# Values of effective hole mass and volume per atom for crystals that contain cadmium

Calculated effective hole mass and volume per atom are given here for 10 crystals that contain cadmium. The method is LDA, and the program is GPAW. Not every crystal listed here is known to be makeable. Some exist only as calculated structures.

| crystal | hole mass (mₑ) | volume per atom (Å³) |
|---|---|---|
| Cd6TeSe5 (R3) | 0.1 | 27.9 |
| ZnCd3TeSe2S (Cm) | 0.2 | 26.0 |
| SrCaCd4P4 (C2/m) | 0.2 | 21.7 |
| Ga2CdTe4 (I-4) | 0.2 | 30.1 |
| CdZnS2 (P-4m2) | 0.3 | 21.0 |
| Li2CdSnS4 (I-42m) | 0.5 | 21.4 |
| AlCdS2Cl (P2/m) | 0.7 | 21.4 |
| In2CdS4 (spinel) | 0.9 | 22.0 |
| Mg4ZnCdO6 (P-3m1) | 1.3 | 9.6 |
| CdCO3 (R-3c) | 1.5 | 10.9 |

A larger volume per atom mostly goes with a smaller effective hole mass. This is a tendency, not a strict rule. One exception is In2CdS4. Its volume per atom of 22.0 Å³ exceeds the 21.0 Å³ of CdZnS2. Its effective hole mass, 0.9 mₑ, is nevertheless larger than the 0.3 mₑ of CdZnS2. The volume per atom hardly separates SrCaCd4P4 (21.7 Å³) from In2CdS4 (22.0 Å³). The effective hole mass does, at 0.2 mₑ against 0.9 mₑ. Averaged over the 3 crystals that contain tellurium, the volume per atom is 28.0 Å³. Averaged over the others, it is 18.3 Å³. The volume per atom is largest for Ga2CdTe4 (30.1 Å³). It is smallest for Mg4ZnCdO6 (9.6 Å³).